**Lattice parameter a and minimum optical phonon frequency of crystals with the antifluorite structure**

We ran PET-OMat-S calculations in UPET on 16 crystals with the antifluorite structure, and the table shows the resulting lattice parameter a and minimum optical phonon frequency.

```
crystal   a (Å)  min. optical phonon at Γ (cm⁻¹)
Ru2P     5.5420                              188
Al2Co    5.6588                              280
Pt2P     5.7600                              118
Al2Rh    5.8704                              245
Al2Ir    5.8969                              231
Al2W     6.1031                              254
Mg2Si    6.3662                              257
Na2S     6.5680                              178
Cd2Ge    6.6174                               83
In2Au    6.6468                              108
In2Si    6.7843                              100
Mg2Sn    6.8052                              174
In2Ge    6.8784                               88
Cd2Pb    7.1706                               56
In2Sn    7.2785                               81
In2Pb    7.4341                               63
```

The minimum optical phonon frequency ranges from 56 cm⁻¹ for Cd2Pb up to 280 cm⁻¹ for Al2Co. The lattice parameter a and the minimum optical phonon frequency broadly move in opposite directions here, with a larger lattice parameter a typically paired with a lower minimum optical phonon frequency.

Mg2Si and Ru2P break the pattern: Mg2Si has the larger lattice parameter a of the two (6.3662 Å versus 5.5420 Å), and still its minimum optical phonon frequency (257 cm⁻¹) is higher than that of Ru2P (188 cm⁻¹). Likewise, Al2W has a larger lattice parameter a than Pt2P, with 6.1031 Å against 5.7600 Å, and still its minimum optical phonon frequency of 254 cm⁻¹ is higher than the 118 cm⁻¹ found for Pt2P. A clean trend appears in the series In2Si 100 cm⁻¹, In2Ge 88 cm⁻¹, In2Sn 81 cm⁻¹, In2Pb 63 cm⁻¹: as one element is exchanged for the next one down its group, the minimum optical phonon frequency goes down at each step. Splitting the table helps here: the 4 crystals that contain aluminium reach a mean minimum optical phonon frequency of 252 cm⁻¹, and the remaining ones 124 cm⁻¹.